This table gives calculated defect formation energy and maximum gap near the Fermi level for 17 point defects in crystals that contain tellurium. The method is r2SCAN+D3(BJ), and the program is GPAW 26.7.0.

```
crystal       crystal structure                                              defect  defect formation energy (eV)  max. gap near the Fermi level (eV)
Mo3TeSeS4                    Cm                   Te interstitial, cell of 28 atoms                          4.86                                0.65
In2TeSe                    P3m1          Se vacancy (site 2 of 2), cell of 31 atoms                          3.07                                0.32
Ga8Te2Se3S3                  P1          Ga vacancy (site 5 of 8), cell of 31 atoms                          2.54                                0.99
W2MoTeS5                     Cm                    S interstitial, cell of 28 atoms                          2.53                                1.14
Bi2Sb2Te3Se3                R3m          Sb vacancy (site 2 of 2), cell of 29 atoms                          2.30                                0.62
BiSbTe2Se                  P2/m                        Sb vacancy, cell of 29 atoms                          2.29                                0.68
Mo4Te2Se3S3                  Pm          Te vacancy (site 1 of 2), cell of 23 atoms                          2.09                                0.28
BiSb3Te6                    R3m          Sb vacancy (site 2 of 3), cell of 29 atoms                          2.03                                0.41
BiSb5Te5S4                   Cm          Sb vacancy (site 3 of 5), cell of 29 atoms                          1.93                                0.38
Sb6Te8Se                     Cm          Te vacancy (site 4 of 5), cell of 29 atoms                          1.58                                0.30
Ga7InTe3Se5                P3m1          Te vacancy (site 3 of 3), cell of 47 atoms                          0.72                                0.64
BiTeI                      P3m1                  I-on-Te antisite, cell of 27 atoms                          0.51                                1.51
WMoTeS3                    P3m1                  Mo-on-W antisite, cell of 24 atoms                         -0.23                                0.47
Bi4Te3S3                    R3m    S-on-Te antisite (site 2 of 3), cell of 30 atoms                         -0.26                                0.66
Bi2Sb2Te5Se                 R3m  Bi-on-Sb antisite (next to 6 Te), cell of 30 atoms                         -0.34                                0.44
Sb2Te2Se                     Cm                    O interstitial, cell of 31 atoms                         -0.82                                0.37
W2TeSeS2                   P3m1                 Se-on-Te antisite, cell of 24 atoms                         -1.06                                0.70
```

Knowing the defect formation energy of a crystal here says little about its maximum gap near the Fermi level. Each defect is neutral. Atoms removed or added are exchanged with the pure elements, and the energies refer to this exchange.